### Computed formation energy, volume per atom and density of selected crystals that contain gallium

The calculations used PBEsol as implemented in VASP. They were carried out for 16 crystals that contain gallium. The table gives the resulting formation energy, volume per atom and density. Mean atomic masses come from the formulas alone. No calculation was needed for them.

| crystal | structure | formation energy (eV/atom) | volume per atom (Å³) | mean atomic mass (u) | density (g/cm³) |
|---|---|---|---|---|---|
| VGaS4 | Cmmm | -0.52 | 18.30 | 41.5 | 3.76 |
| Al3Ga2In3P8 | Cm | -0.37 | 22.07 | 50.8 | 3.82 |
| Ti6AlGaC2 | P4/mmm | -0.67 | 14.09 | 40.8 | 4.81 |
| Li3GaPbTe4 | P-43m | -0.47 | 30.44 | 89.8 | 4.90 |
| Ga3As2P | P3m1 | -0.33 | 21.77 | 65.0 | 4.96 |
| Ga5Sb3AsP | R3m | -0.16 | 25.64 | 82.0 | 5.31 |
| Ga2In3As4P | R3m | -0.22 | 25.44 | 81.5 | 5.32 |
| Ga2InAs3 | Pm | -0.25 | 24.49 | 79.8 | 5.41 |
| GaInTe2 | P4/mmm | -0.23 | 27.05 | 109.9 | 6.75 |
| Ga3InO6 | Pc | -1.83 | 10.12 | 42.0 | 6.89 |
| Ga3In5 | Pmmm | 0.04 | 22.69 | 97.9 | 7.16 |
| La2GaRuO6 | I4/m | -2.48 | 11.89 | 54.5 | 7.60 |
| MnGaNi | P6_3/mmc | -0.26 | 12.14 | 61.1 | 8.36 |
| La2ZnGaNi8 | P-6m2 | -0.37 | 14.35 | 73.5 | 8.51 |
| GaCu2Ag | P4/mmm | -0.03 | 13.51 | 76.2 | 9.36 |
| GaPb2BiO6 | P4/mmm | -1.18 | 13.48 | 78.9 | 9.72 |

The volume per atom ranges from 10.12 Å³ for Ga3InO6 to 30.44 Å³ for Li3GaPbTe4. The table shows a tendency. A larger volume per atom usually comes with a higher mean atomic mass. Compare Al3Ga2In3P8 with GaPb2BiO6. Al3Ga2In3P8 has the larger volume per atom of the two, 22.07 Å³ against 13.48 Å³. Its mean atomic mass is still lower, 50.8 u against 78.9 u. This pair is an exception. Split the table into the 3 crystals that contain oxygen and the others. The mean volume per atom is 11.83 Å³ in the first group. It is 20.92 Å³ in the second.